**Results for nickel-doped crystals: distance to the site's neighbours and density of states near the Fermi level**

The table below gives the distance to the site's neighbours and density of states near the Fermi level of 10 nickel-doped crystals, as calculated with r2SCAN in VASP 6.6.1.

```
crystal   crystal structure                      defect  mean distance to neighbours (Å)  DOS within 0.4 eV of the Fermi level (states/eV per atom)
LaRu4P12               Im-3  Ni-doped, cell of 34 atoms                           2.3354                                                        0.1
WSi2                 I4/mmm  Ni-doped, cell of 27 atoms                           2.5921                                                        0.2
Zn                      hcp  Ni-doped, cell of 36 atoms                           2.6432                                                        0.2
CoSi2              fluorite  Ni-doped, cell of 24 atoms                           2.3268                                                        0.3
TiCrN2               P4/mmm  Ni-doped, cell of 32 atoms                           2.1315                                                        0.3
CrW2MoN4              P-3m1  Ni-doped, cell of 32 atoms                           2.1668                                                        0.4
Al5Co2             P6_3/mmc  Ni-doped, cell of 28 atoms                           2.7271                                                        0.4
FePdSi4                R-3m  Ni-doped, cell of 24 atoms                           2.3432                                                        0.4
AlCo              CsCl type  Ni-doped, cell of 32 atoms                           2.4592                                                        0.5
LiCrRu2             Heusler  Ni-doped, cell of 32 atoms                           2.4921                                                        0.7
```

The density of states near the Fermi level ranges from 0.1 states/eV per atom for Ni-doped LaRu4P12 to 0.7 states/eV per atom for Ni-doped LiCrRu2. Within this table, the distance to the site's neighbours gives no clear indication of the density of states near the Fermi level. Although their distances to the site's neighbours are nearly the same, 2.3354 Å for Ni-doped LaRu4P12 and 2.3432 Å for Ni-doped FePdSi4, the two differ clearly in density of states near the Fermi level: 0.1 states/eV per atom for Ni-doped LaRu4P12, 0.4 states/eV per atom for Ni-doped FePdSi4. For the 3 crystals that contain chromium, the mean density of states near the Fermi level is 0.5 states/eV per atom. For the remaining ones, it is 0.3 states/eV per atom.